# Calculated defect formation energy and maximum gap near the Fermi level for point defects in crystals that contain aluminium

Using Quantum ESPRESSO 7.5 and PBE, the defect formation energy and maximum gap near the Fermi level were calculated for 9 point defects in crystals that contain aluminium. The results are tabulated below.

```
crystal    crystal structure                                             defect  defect formation energy (eV)  max. gap near the Fermi level (eV)
MgAlGaO4                 R3m                Al-on-Ga antisite, cell of 28 atoms                         −3.18                                 2.9
AlGa2InO6                 Cm  Al-on-Ga antisite (4-fold site), cell of 30 atoms                         −2.51                                 1.7
AlGaInAs3               Imm2                Ga-on-In antisite, cell of 30 atoms                         −0.25                                 0.3
Sc4AlN5                 C2/m  Al-on-Sc antisite (site 1 of 2), cell of 30 atoms                          1.97                                 0.5
ScAlGaN3                Imm2                Ga-on-Al antisite, cell of 30 atoms                          2.22                                 1.7
ScAlIn4N6                 Cm                  Cu interstitial, cell of 37 atoms                          2.92                                 0.6
AlGa4InN6               P3m1          N vacancy (site 2 of 6), cell of 35 atoms                          3.45                                 1.0
LaAlO3                I4/mcm                Al-on-La antisite, cell of 40 atoms                          5.42                                 3.9
Al2GaN3                   Cm         Ga vacancy (site 1 of 2), cell of 35 atoms                          7.07                                 2.3
```

The maximum gap near the Fermi level and the defect formation energy appear to be unrelated for the crystals considered here. A mean maximum gap near the Fermi level of 2.8 eV is found for the 3 crystals that contain oxygen, against 1.1 eV for all other entries. Each defect is neutral, and its energy is stated for atoms exchanged with the pure elements.